The transverse speed of sound and bulk modulus below were calculated for 12 crystals that contain arsenic with SevenNet-0, using SevenNet 0.13.0. The mean atomic mass column is derived from the formula, not computed.

| crystal | structure | mean atomic mass (u) | transverse speed of sound (km/s) | bulk modulus (GPa) |
|---|---|---|---|---|
| Al5AsP2N2 | R3m | 30.0 | 3.334 | 93.52 |
| Be6BiAsP2 | Fmm2 | 40.0 | 2.382 | 82.41 |
| Al3GaAs2P2 | Pm | 45.3 | 3.198 | 77.75 |
| Al4BSbAs4 | Imm2 | 54.0 | 2.749 | 68.97 |
| AlInAsP | P3m1 | 61.9 | 2.524 | 65.31 |
| MnNiAs | half-Heusler | 62.9 | 1.965 | 88.74 |
| Al2Ga5As6P | R3m | 63.1 | 2.544 | 64.19 |
| ZnGeAs2 | P-4m2 | 72.0 | 1.888 | 58.30 |
| Li2Pt4BiAsO8 | P4mm | 75.4 | 1.572 | 73.97 |
| Al2In3As5 | Cm | 77.3 | 2.144 | 50.49 |
| Zn2GeSnAs4 | I-4 | 77.7 | 1.698 | 52.01 |
| SrMnAgAs2 | I-4m2 | 80.1 | 1.541 | 55.53 |

- On the whole, the bulk modulus is lower where the mean atomic mass is higher.
- MnNiAs goes against this: its mean atomic mass is higher than that of Al3GaAs2P2 (62.9 u against 45.3 u), yet its bulk modulus is higher (88.74 GPa against 77.75 GPa).
- Similar mean atomic mass does not mean similar bulk modulus: AlInAsP and MnNiAs have 61.9 u and 62.9 u, but 65.31 GPa and 88.74 GPa.

Whether every one of these crystals can actually be made is not settled by such calculations. Some exist only on paper.